# Computed band gap, surface energy, ionisation energy and electron affinity for films with (110) faces that contain oxygen

For this sheet I ran PBE calculations in the unnamed plane-wave code on 6 films with (110) faces that contain oxygen. The table gives the resulting band gap, surface energy, ionisation energy and electron affinity.

| crystal | crystal structure | film | band gap (eV) | surface energy (J/m²) | ionisation energy (eV) | electron affinity (eV) |
|---|---|---|---|---|---|---|
| SnO2(110) | rutile | 10.2 Å | 0.725 | 1.0 | 7.253 | 6.53 |
| MgO(110) | rock salt | 11.9 Å | 2.094 | 2.1 | 4.663 | 2.57 |
| Ba2YNbO6(110) | Fm-3m | 6.0 Å | 2.261 | 1.1 | 4.975 | 2.71 |
| InHO2(110) | Pmn2_1 | 13.6 Å | 1.385 | 0.8 | 6.556 | 5.17 |
| TiO2(110) | C2/m | 10.7 Å | 2.781 | 0.6 | 7.284 | 4.50 |
| GeO2(110) | rutile | 6.3 Å | 1.746 | 0.6 | 8.029 | 6.28 |

The band gap is largest for TiO2(110), with 2.781 eV, and smallest for SnO2(110), with 0.725 eV. In most cases, the crystal with the larger electron affinity has the smaller band gap. Not every pair follows this. For TiO2(110) the electron affinity is 4.50 eV and for MgO(110) it is 2.57 eV, so TiO2(110) has the larger electron affinity, yet the band gap of TiO2(110), 2.781 eV, is larger than that of MgO(110), 2.094 eV.